Below are 16 films that contain titanium. For each one, GPAW calculations at the PBE level give the band gap, electron affinity and ionisation energy shown. The crystal structures were relaxed with PBEsol before these calculations.

```
crystal,crystal structure,film,band gap (eV),electron affinity (eV),ionisation energy (eV)
TiSiO4(100),Cmmm,15.6 Å,1.0,6.493,7.50
TiGeO4(100),Pmn2_1,4.4 Å,1.0,5.635,6.60
TiSnS4(110),Imma,12.5 Å,0.5,5.494,5.96
TiS2(110),I-42d,9.5 Å,1.2,5.233,6.46
Ti2SO3(001),–,"9 Å, S at the surface",2.0,5.155,7.17
TiGe2O6(001),C2,11.6 Å,3.5,4.758,8.28
TiO2(001),Pbcn,12.2 Å,2.5,4.380,6.87
TiWO4(100),Imm2,4.0 Å,0.4,4.082,4.52
TiSi3C4(11-20),P3m1,7.8 Å,0.8,4.069,4.83
TiSiGeC(11-20),P3m1,7.3 Å,0.4,4.057,4.44
HfTiO4(100),C2,4.8 Å,3.9,4.042,7.95
MgHfTiO5(001),C2/m,10.1 Å,1.7,3.989,5.69
TiSiC2(11-20),P3m1,4.9 Å,0.4,3.811,4.22
TiC(110),zinc blende,6.7 Å,0.3,3.399,3.73
Hf2TiO6(010),–,"8 Å, Ti at the surface",2.2,2.555,4.80
Sc2TiSiO7(010),Cm,13.0 Å,3.7,2.517,6.24
```

The ionisation energy ranges from 3.73 eV for TiC(110) up to 8.28 eV for TiGe2O6(001). As the ionisation energy rises, the band gap tends to rise too. Compare TiSiO4(100) and Sc2TiSiO7(010): the ionisation energy is 7.50 eV for TiSiO4(100) and 6.24 eV for Sc2TiSiO7(010), while the band gap is 1.0 eV and 3.7 eV. So TiSiO4(100) has the higher ionisation energy but a smaller band gap.